**Calculated density, elastic constant C12, elastic constant C11 and Young's modulus for crystals of space group P3m1 that contain nitrogen**

The table below lists the density, elastic constant C12, elastic constant C11 and Young's modulus of 13 crystals of space group P3m1 that contain nitrogen, all calculated with MACE-MPA-0 in MACE.

| crystal | density (g/cm³) | C12 (GPa) | C11 (GPa) | Young's modulus (GPa) |
|---|---|---|---|---|
| HfWMo2N4 | 12.00 | 231.39 | 514 | 414.6 |
| Ta3CrMo2N6 | 11.75 | 259.97 | 569 | 406.7 |
| TaSiN2 | 8.78 | 193.84 | 406 | 234.5 |
| Hg2SiGeN4 | 8.66 | 73.55 | 179 | 134.6 |
| TaCr4CN4 | 8.66 | 152.24 | 399 | 311.7 |
| Ti3Nb3C2N4 | 6.70 | 186.73 | 461 | 355.8 |
| Ga6AsN5 | 5.93 | 61.16 | 203 | 145.6 |
| GaInSbN | 5.92 | 41.32 | 74 | 53.5 |
| Al2Ga3InN6 | 5.33 | 98.32 | 314 | 229.6 |
| AlGa2AsN2 | 5.16 | 62.76 | 149 | 113.7 |
| Y3Sc2AlN6 | 5.12 | 122.85 | 345 | 287.9 |
| MgGeAsN | 4.24 | 65.83 | 157 | 95.2 |
| Al3P2N | 2.53 | 68.20 | 148 | 104.2 |

On the whole, a higher density goes along with a higher elastic constant C11 in this set. The trend breaks for Hg2SiGeN4 relative to Y3Sc2AlN6, where a higher density (8.66 g/cm³ rather than 5.12 g/cm³) comes with an elastic constant C11 that is lower, namely 179 GPa rather than 345 GPa. Averaged over the 3 entries that contain tantalum, the density is 9.73 g/cm³, while the remaining crystals average 6.16 g/cm³. For TaSiN2 and Hg2SiGeN4 the density is practically the same (8.78 g/cm³ and 8.66 g/cm³), whereas the elastic constant C11 comes out at 406 GPa and 179 GPa respectively. The density is highest for HfWMo2N4, at 12.00 g/cm³, and lowest for Al3P2N, at 2.53 g/cm³.